Calculated change in volume per atom and distance to the site's neighbours of point defects in crystals that contain cobalt

Using UPET with PET-OMat-S, we computed the change in volume per atom and distance to the site's neighbours for a set of 15 point defects in crystals that contain cobalt, listed in the table that follows.

```
crystal    crystal structure                      defect  change in volume (%)  mean distance to neighbours (Å)
Al7Co4Cu3               P3m1                    16.7% Cd                  3.38                             2.93
TaAlCo2               P4/mmm                    12.5% Cu                  0.95                             2.70
Zr2FeCo3                R-3m                      25% Na                  0.47                             2.92
CoCuSi2               Pmc2_1                      25% Pt                  4.44                             2.47
MgCoO2                  R-3m                    14.3% Bi                  6.59                             2.32
Fe2Co3Ni3               Pmmm  Au-doped, cell of 32 atoms                  2.24                             2.59
Fe2CoNi               P4/mmm                      25% Zn                  1.03                             2.65
ZnFe2Co               P4/mmm                      25% Cr                 -0.94                             2.56
ScCoSn                  Fmmm                    12.5% Ni                 -0.01                             2.72
NaCoO2                  R-3m                    7.14% Cl                  5.40                             2.24
CoPtO2                  R-3m                     7.14% N                 -0.15                             1.89
Ti4Co7Ge6              Im-3m  Pt-doped, cell of 34 atoms                  2.08                             2.50
CoNi                  P4/mmm                      25% Fe                  1.01                             2.49
CoNiSi4                 R-3m                    6.25% Ge                  1.19                             2.38
CoNiB2                  Amm2                       25% C                 -0.18                             1.64
```

- Sorting by distance to the site's neighbours leaves the change in volume per atom without a clear pattern.
- The distance to the site's neighbours spans from 1.64 Å for CoNiB2 with 25% C up to 2.93 Å for Al7Co4Cu3 with 16.7% Cd.
- The distance to the site's neighbours hardly separates Au-doped Fe2Co3Ni3 from ZnFe2Co with 25% Cr (2.59 Å against 2.56 Å), while the change in volume per atom does, at 2.24 % and -0.94 %.
- The mean distance to the site's neighbours is 2.15 Å among the 3 crystals that contain oxygen and 2.55 Å among the rest.